Calculations with MACE at the MACE-MPA-0 level furnish the mean nearest-neighbour distance, density, elastic constant C44 and minimum optical phonon frequency of the 12 crystals of space group P4/mmm collected in the following table.

| crystal | mean nearest-neighbour distance (Å) | density (g/cm³) | C44 (GPa) | min. optical phonon at Γ (cm⁻¹) |
|---|---|---|---|---|
| Fe4Co3Rh | 2.50 | 8.548 | 135.6 | 142.8 |
| TaAlRu2 | 2.67 | 11.472 | 120.8 | 136.3 |
| ZnCo2Sn | 2.59 | 9.300 | 79.4 | 131.2 |
| Mn6ZnAlC2 | 2.08 | 6.471 | 86.5 | 119.7 |
| Mn6InAuC2 | 2.15 | 8.761 | 78.8 | 87.6 |
| InCu6Sn | 2.73 | 8.852 | 49.5 | 81.9 |
| TaNbRu2 | 2.73 | 12.178 | 42.5 | 74.6 |
| Mg3Mn2Ni | 2.76 | 4.134 | 68.2 | 56.8 |
| Ni2Si5 | 2.37 | 4.503 | 52.3 | 38.0 |
| Sr3Ti2RuO9 | 2.13 | 5.396 | 76.7 | -37.5 |
| InAgO | 2.31 | 7.645 | 1.3 | -153.1 |
| Cs2AuPI6 | 3.09 | 5.189 | 6.3 | -161.8 |

In most cases, the crystal with the higher elastic constant C44 of a given pair is also the one with the higher minimum optical phonon frequency. Compare Sr3Ti2RuO9 with InCu6Sn: the elastic constant C44 is higher for Sr3Ti2RuO9 (76.7 GPa, against 49.5 GPa), whereas the minimum optical phonon frequency is lower (-37.5 cm⁻¹, against 81.9 cm⁻¹). The elastic constant C44 ranges from 1.3 GPa for InAgO to 135.6 GPa for Fe4Co3Rh. Where a phonon frequency in the table is negative, it stands for an imaginary frequency. Such a frequency means that the crystal is not stable in the structure considered.